### The ionisation energy and band gap of films with (110) faces

For this report I calculated the ionisation energy and band gap of 8 films with (110) faces with HSE06+D3(BJ), using VASP, and the results are collected in the table. The atomic positions and cell shapes come from a relaxation that I had done before with PBE.

<table>
<tr><th>crystal</th><th>crystal structure</th><th>film</th><th>ionisation energy (eV)</th><th>band gap (eV)</th></tr>
<tr><td>CuCl(110)</td><td>zinc blende</td><td>9.6 Å</td><td>6.470</td><td>2.701</td></tr>
<tr><td>HgSe(110)</td><td>zinc blende</td><td>15.5 Å</td><td>5.782</td><td>0.685</td></tr>
<tr><td>AlAs(110)</td><td>zinc blende</td><td>12.2 Å</td><td>5.806</td><td>1.718</td></tr>
<tr><td>InSb(110)</td><td>zinc blende</td><td>4.7 Å</td><td>5.207</td><td>1.679</td></tr>
<tr><td>InAs(110)</td><td>zinc blende</td><td>8.7 Å</td><td>5.294</td><td>1.399</td></tr>
<tr><td>SrTe(110)</td><td>rock salt</td><td>7.1 Å</td><td>4.252</td><td>1.651</td></tr>
<tr><td>CsCl(110)</td><td>rock salt</td><td>17.5 Å</td><td>6.407</td><td>5.324</td></tr>
<tr><td>KBH4(110)</td><td>F-43m</td><td>7.1 Å</td><td>7.270</td><td>6.169</td></tr>
</table>

Of all the crystals in the table, KBH4(110) has the largest band gap (6.169 eV) and HgSe(110) the smallest (0.685 eV). There is a rough trend in the table. The crystals with a larger band gap usually also have a higher ionisation energy. For InSb(110) and HgSe(110), the relation is reversed. The band gap of InSb(110) is larger (1.679 eV against 0.685 eV), but its ionisation energy is lower (5.207 eV against 5.782 eV).